Listed below are 9 crystals that contain zinc together with their minimum direct gaps, as calculated in GPAW with local orbitals at the LDA level. Note for reference: the atomic positions and cells were relaxed with rev-vdW-DF2 before these calculations were run. The mean atomic mass in the table is not a calculated result. It follows directly from the chemical formula.

| crystal | structure | minimum direct gap (eV) | mean atomic mass (u) |
|---|---|---|---|
| MgZnBr4 | P2/m | 3.150 | 68.2 |
| CaZnBr4 | P2/m | 2.664 | 70.8 |
| ZnGeO2 | P4mm | 2.041 | 42.5 |
| ZnPbO2 | P4mm | 1.781 | 76.1 |
| ZnPbNCl | P3m1 | 1.633 | 80.5 |
| ZnPbSeS | P3m1 | 1.507 | 95.9 |
| Zn3CO | R32 | 1.437 | 44.8 |
| Zn2SnTe3 | P3m1 | 1.000 | 105.4 |
| Zn2GeTe3 | P3m1 | 0.993 | 97.7 |

There is a tendency, rather than a strict rule, for a higher mean atomic mass to accompany a smaller minimum direct gap. One case running against this is ZnPbO2, whose mean atomic mass (76.1 u) exceeds that of Zn3CO (44.8 u) while its minimum direct gap (1.781 eV) is larger than that of Zn3CO (1.437 eV). MgZnBr4 also departs from the pattern when set against ZnGeO2: its mean atomic mass is higher (68.2 u against 42.5 u), yet its minimum direct gap is larger (3.150 eV against 2.041 eV).